The table lists volume per atom and density for 14 crystals that contain tin, calculated with PBE in VASP 6.6.1. Only the mean atomic mass is not computed here. It is derived from the formula.

```
crystal,structure,volume per atom (Å³),mean atomic mass (u),density (g/cm³)
Si4Sn,Pm-3m,26.67,46,2.88
SnH3,R-3c,15.54,30,3.25
SnS4,P4/mmm,22.63,49,3.62
Si3Sn,P-6m2,19.71,51,4.28
TiSnS4,P6/mmm,18.19,49,4.49
Zn2SnN2,Pmmm,19.24,55,4.79
SnO3,P-1,13.65,42,5.07
NbSnSe4,C2/m,28.20,88,5.18
GaSnH3,P4/mmm,11.98,38,5.31
SnTe3,I4mm,33.00,125,6.31
SnSe,P6/mmm,25.60,99,6.41
SnSe3,Fm-3m,22.39,89,6.59
CdSn2,I4/mmm,26.86,117,7.21
SnO2,Pa-3,11.54,50,7.23
```

In most cases a larger volume per atom comes with a higher mean atomic mass. Not every pair follows this. For Si4Sn the volume per atom is 26.67 Å³, for Zn2SnN2 it is 19.24 Å³, yet the mean atomic mass of Si4Sn, at 46 u, is lower than the 55 u of Zn2SnN2. A further exception: SnH3 has the larger volume per atom (15.54 Å³ against 11.54 Å³), yet its mean atomic mass is lower than that of SnO2 (30 u against 50 u). SnS4 and SnSe3 have nearly the same volume per atom (22.63 Å³ and 22.39 Å³), but their mean atomic mass differs clearly: 49 u against 89 u. The volume per atom is largest for SnTe3 and smallest for SnO2, at 33.00 Å³ and 11.54 Å³.